Listed below are the shear modulus and bulk modulus of 9 crystals of the Cu3Au type. All values were calculated with PBEsol in GPAW 26.7.0.

| crystal | shear modulus (GPa) | bulk modulus (GPa) |
|---|---|---|
| Au3Sn | 8.60 | 134 |
| AlCo3 | 52.50 | 210 |
| InIr3 | 96.57 | 280 |
| YIn3 | 31.31 | 65 |
| LaIn3 | 33.59 | 60 |
| ScIn3 | 27.86 | 67 |
| Mg3Hg | 19.49 | 47 |
| YNi3 | 59.17 | 137 |
| CoIr3 | 214.92 | 360 |

Crystals with a higher shear modulus tend to have a higher bulk modulus. Against this tendency, LaIn3 has a higher shear modulus than Au3Sn (33.59 GPa and 8.60 GPa) and still a lower bulk modulus (60 GPa and 134 GPa). In the series ScIn3 67 GPa, YIn3 65 GPa, LaIn3 60 GPa, one element moves down its group and the bulk modulus decreases at each step.